# Mean nearest-neighbour distance and density across crystals that contain germanium

The table lists the mean nearest-neighbour distance and density of 15 crystals that contain germanium, all calculated with SevenNet-l3i5 in SevenNet.

```
crystal           mean nearest-neighbour distance (Å)  density (g/cm³)
HfSi4GeN8 (Pm)                                   1.77            4.708
HfGe3O8 (P-42m)                                  1.85            6.978
ZnGeO3 (Cm)                                      1.85            5.395
HfGe2SnO8 (Cmm2)                                 1.95            7.048
Co4Si3Ge (R3)                                    2.34            7.215
Si4Ge (Cm)                                       2.38            2.920
Si6GeSn (P-42m)                                  2.42            3.324
Pt4Si3Ge (Pm)                                    2.45           12.259
Si4Ge3Sn (Pmm2)                                  2.45            4.019
Si2Ge3Sn (Imm2)                                  2.46            4.527
Si3Ge3Sn2 (P2_1)                                 2.47            4.450
TiVSi2Ge2 (P2)                                   2.53            5.770
Ge4Sn (I-4m2)                                    2.54            5.263
Ge3Sn5 (Cm)                                      2.63            5.458
Ge3Sn (Fm-3m)                                    3.04            6.486
```

In this set, the density does not follow the mean nearest-neighbour distance in any recognizable way.